Crystals of two elements and their calculated formation energy, density of states near the Fermi level and density

What follows is a table of 9 crystals of two elements together with their formation energy, density of states near the Fermi level and density, each value calculated with RPBE in VASP.

```json
[
  {"crystal": "TaAg (Cmmm)", "formation energy (eV/atom)": 0.37, "DOS within 0.2 eV of the Fermi level (states/eV per atom)": 0.708, "density (g/cm³)": 13.09},
  {"crystal": "TaO2 (rutile)", "formation energy (eV/atom)": -2.40, "DOS within 0.2 eV of the Fermi level (states/eV per atom)": 0.407, "density (g/cm³)": 9.66},
  {"crystal": "ZrHf (Cmmm)", "formation energy (eV/atom)": 0.11, "DOS within 0.2 eV of the Fermi level (states/eV per atom)": 1.681, "density (g/cm³)": 9.65},
  {"crystal": "AlPd (CsCl type)", "formation energy (eV/atom)": -0.85, "DOS within 0.2 eV of the Fermi level (states/eV per atom)": 0.325, "density (g/cm³)": 7.46},
  {"crystal": "NbAl2 (P6_222)", "formation energy (eV/atom)": -0.14, "DOS within 0.2 eV of the Fermi level (states/eV per atom)": 0.812, "density (g/cm³)": 4.69},
  {"crystal": "Al2Sn (P6_222)", "formation energy (eV/atom)": 0.20, "DOS within 0.2 eV of the Fermi level (states/eV per atom)": 0.515, "density (g/cm³)": 4.49},
  {"crystal": "SiC (WC type)", "formation energy (eV/atom)": 1.04, "DOS within 0.2 eV of the Fermi level (states/eV per atom)": 0.280, "density (g/cm³)": 3.60},
  {"crystal": "SrSi2 (P6/mmm)", "formation energy (eV/atom)": -0.27, "DOS within 0.2 eV of the Fermi level (states/eV per atom)": 0.613, "density (g/cm³)": 3.34},
  {"crystal": "MgO2 (rutile)", "formation energy (eV/atom)": -0.75, "DOS within 0.2 eV of the Fermi level (states/eV per atom)": 1.742, "density (g/cm³)": 2.55}
]
```

Of the crystals in the table, TaAg has the highest density, at 13.09 g/cm³, and MgO2 the lowest density, at 2.55 g/cm³. Within this set of crystals, the density does not depend on the density of states near the Fermi level in any evident manner.

Volumes calculated with RPBE tend to come out slightly larger than measured ones, which makes the densities slightly too low.